## Crystals of space group R3m: formation energy, Fermi velocity and mean nearest-neighbour distance

The table lists formation energy, Fermi velocity and mean nearest-neighbour distance for 6 crystals of space group R3m. All values were calculated with revPBE in VASP.

```
crystal	formation energy (eV/atom)	mean Fermi velocity (×10⁵ m/s)	mean nearest-neighbour distance (Å)
SnPbBiSb	0.14	6.05	3.19
SnPbBiAs	0.13	6.84	2.90
SnPbBiP	0.22	6.99	2.83
ZrAgS2	-0.89	4.44	2.66
HfAgS2	-0.85	4.64	2.65
TiAgS2	-0.76	3.29	2.56
```

The Fermi velocity follows the formation energy in most cases. A higher formation energy tends to mean a higher Fermi velocity. SnPbBiSb goes against this: its formation energy is higher than that of SnPbBiAs (0.14 eV/atom against 0.13 eV/atom), yet its Fermi velocity is lower (6.05 ×10⁵ m/s against 6.84 ×10⁵ m/s). For formation energy, the top value is 0.22 eV/atom, for SnPbBiP. The bottom value is -0.89 eV/atom, for ZrAgS2.